What follows is a table of maximum atomic spin moment and maximum gap near the Fermi level for 8 point defects in crystals that contain oxygen, computed with CP2K at the LDA level. The geometries come from an earlier relaxation with PBEsol and were kept as they were for the present calculations.

<table>
<tr><th>crystal</th><th>crystal structure</th><th>defect</th><th>max. spin moment of an atom (μB)</th><th>max. gap near the Fermi level (eV)</th></tr>
<tr><td>GaIn3O6</td><td>R3</td><td>Zn-doped, cell of 40 atoms</td><td>0.125</td><td>1.2</td></tr>
<tr><td>MgO</td><td>rock salt</td><td>P-doped, cell of 32 atoms</td><td>0.711</td><td>2.7</td></tr>
<tr><td>TiO2</td><td>Imma</td><td>5% N, +3% biaxial strain in the (100) plane</td><td>0.748</td><td>1.1</td></tr>
<tr><td>KNaTiO3</td><td>C2/c</td><td>K vacancy, cell of 35 atoms</td><td>0.092</td><td>3.6</td></tr>
<tr><td>NiSb2O4</td><td>P4_2/mbc</td><td>Ni vacancy, cell of 27 atoms</td><td>1.436</td><td>0.3</td></tr>
<tr><td>SiGeO4</td><td>P2_1/c</td><td>Ag-doped, cell of 36 atoms</td><td>0.341</td><td>1.9</td></tr>
<tr><td>SiO2</td><td>P3_221</td><td>16.7% N</td><td>0.866</td><td>5.3</td></tr>
<tr><td>Na2NiO2</td><td>Immm</td><td>14.3% Al, −0.5% biaxial strain in the (100) plane</td><td>0.295</td><td>0.4</td></tr>
</table>

There is no evident connection between the maximum atomic spin moment and the maximum gap near the Fermi level of the crystals listed here. Among the crystals listed, the largest maximum gap near the Fermi level belongs to SiO2 with 16.7% N (5.3 eV) and the smallest maximum gap near the Fermi level to the Ni vacancy in NiSb2O4 (0.3 eV).